Table of mean nearest-neighbour distance and band gap for crystals that contain scandium

This table covers 8 crystals that contain scandium. Listed are mean nearest-neighbour distance and band gap, calculated at the PBE level with CP2K 2026.2.

| crystal | structure | mean nearest-neighbour distance (Å) | band gap (eV) |
|---|---|---|---|
| Sc2PC2 | I4/mmm | 1.94 | 0.0 |
| Sc2InN3 | P3m1 | 2.12 | 1.6 |
| ScAu2 | I4/mmm | 2.88 | 0.0 |
| Y2ScAlO6 | P-6m2 | 2.03 | 3.1 |
| ScAl2N3 | Cm | 1.93 | 3.6 |
| LuSc3Os8 | P3m1 | 2.71 | 0.0 |
| YScSi2O7 | C2 | 1.74 | 4.6 |
| Sc2O3 | R3m | 2.06 | 2.9 |

ScAu2 has the largest mean nearest-neighbour distance, 2.88 Å, and YScSi2O7 the smallest, 1.74 Å. Band gap and mean nearest-neighbour distance tend to move in opposite directions: where band gap is larger, mean nearest-neighbour distance is usually smaller. An exception: Sc2InN3 has a band gap of 1.6 eV against 0.0 eV for Sc2PC2, so the larger value, but a mean nearest-neighbour distance of 2.12 Å against 1.94 Å, which is larger.